Quantum ESPRESSO calculations at the PBE level were carried out for 6 crystals that contain tellurium, and the resulting maximum atomic spin moment and minimum direct gap are tabulated below.

\begin{tabular}{lrrr}
\hline
crystal & structure & max. spin moment of an atom (μB) & minimum direct gap (eV) \\
\hline
Mn2InCuTe4 & I-42m & 4.083 & 0.897 \\
LiMn2InTe4 & I-42m & 4.124 & 1.504 \\
NaMn2InTe4 & I-42m & 4.137 & 1.455 \\
MnCdTe2 & I-42d & 4.154 & 1.401 \\
RbFeTe2 & C2/c & 2.995 & 0.503 \\
Mn2InAgTe4 & I-42m & 4.108 & 1.118 \\
\hline
\end{tabular}

The largest maximum atomic spin moment in the table is found for MnCdTe2 (4.154 μB), the smallest for RbFeTe2 (2.995 μB). Crystals with a larger maximum atomic spin moment tend to have a larger minimum direct gap as well. An exception is formed by MnCdTe2 and LiMn2InTe4: the maximum atomic spin moment of MnCdTe2 (4.154 μB) is larger than that of LiMn2InTe4 (4.124 μB), yet its minimum direct gap (1.401 eV) is smaller than that of LiMn2InTe4 (1.504 eV). Although Mn2InCuTe4 and LiMn2InTe4 have almost equal maximum atomic spin moments, 4.083 μB and 4.124 μB, their minimum direct gaps are clearly different, at 0.897 eV and 1.504 eV.